Computed surface energy and mean nearest-neighbour distance for a set of films that contain cobalt

For 11 films that contain cobalt, the surface energy and mean nearest-neighbour distance were calculated with MACE-MPA-0 using MACE 0.3.16, and the results are collected in the following table.

| crystal | crystal structure | film | surface energy (J/m²) | mean nearest-neighbour distance (Å) |
|---|---|---|---|---|
| VCoSi(110) | half-Heusler | 11.5 Å | 2.1 | 2.31 |
| CoNiAs2(11-20) | P-3m1 | 3.6 Å | 0.7 | 2.31 |
| SrCo2P2(101) | I4/mmm | 3.5 Å | 1.2 | 2.36 |
| ZnCrFeCo(110) | F-43m | 4.1 Å | 1.4 | 2.41 |
| Co4NiPt2(100) | C2/m | 4.2 Å | 2.1 | 2.43 |
| FeCo(110) | CsCl type | 7.9 Å | 2.4 | 2.43 |
| CoNiPd(110) | I4mm | 7.3 Å | 1.8 | 2.43 |
| Al2GaCo3(110) | P4/mmm | 6.0 Å | 1.9 | 2.44 |
| Fe2CoRh(001) | Cmcm | 8.3 Å | 2.1 | 2.48 |
| CoTe2(010) | Pnnm | 6.3 Å | 0.3 | 2.50 |
| CoPd(11-20) | R-3m | 8.0 Å | 1.7 | 2.51 |

The two ends of the range in surface energy are marked by FeCo(110), with 2.4 J/m², and by CoTe2(010), with 0.3 J/m². Within this set, the mean nearest-neighbour distance of a crystal gives little indication of its surface energy.